The table below collects the density, band gap and volume per atom for 14 crystals that contain oxygen, computed with r2SCAN+D4 in VASP 6.6.1. As for the mean atomic mass, that's read straight off the formula rather than computed.

```
crystal    structure  density (g/cm³)  band gap (eV)  volume per atom (Å³)  mean atomic mass (u)
AlNO4            I-4             2.72           6.75                 10.67                 17.50
LiAl2AgO4      P-6m2             4.71           2.50                 10.26                 29.10
BaMg3O4        Pm-3m             4.24           0.81                 13.43                 34.28
LiSbO3           R-3             5.30           3.79                 11.07                 35.34
Al2CuAgO4      P-6m2             5.80           1.37                 10.35                 36.17
AgBO2          I-42d             6.82           1.70                  9.18                 37.67
GaInCu2O4       P2/m             6.38           0.91                 12.22                 46.95
BaMgO2        P4/mmm             4.85           0.72                 16.56                 48.41
Al2AgAuO4      P-6m2             8.01           0.79                 10.96                 52.85
La2O3          P-3m1             6.66           4.24                 16.24                 65.16
Lu2SO2         P-3m1             8.94           3.56                 15.38                 82.80
Bi2O3          Fd-3m             8.88           2.84                 17.43                 93.19
Bi2SO2        I4/mmm             9.16           1.18                 17.48                 96.40
HgO             Pnma            11.01           1.39                 16.33                108.29
```

On the whole, density and mean atomic mass go up together, in the sense that crystals whose density is higher mostly have a higher mean atomic mass. Take Al2CuAgO4 and BaMgO2, though. The density of Al2CuAgO4 is higher, 5.80 g/cm³ to 4.85 g/cm³, but its mean atomic mass, at 36.17 u, is lower than the 48.41 u of BaMgO2. Look at the volumes per atom, 16.56 Å³ for BaMgO2 and 10.35 Å³ for Al2CuAgO4. Density is mean atomic mass over that volume, so the extra room in BaMgO2 outweighs its heavier atoms and makes it the less dense crystal. Of all the crystals here, HgO gives the highest density, 11.01 g/cm³, and AlNO4 the lowest density, 2.72 g/cm³.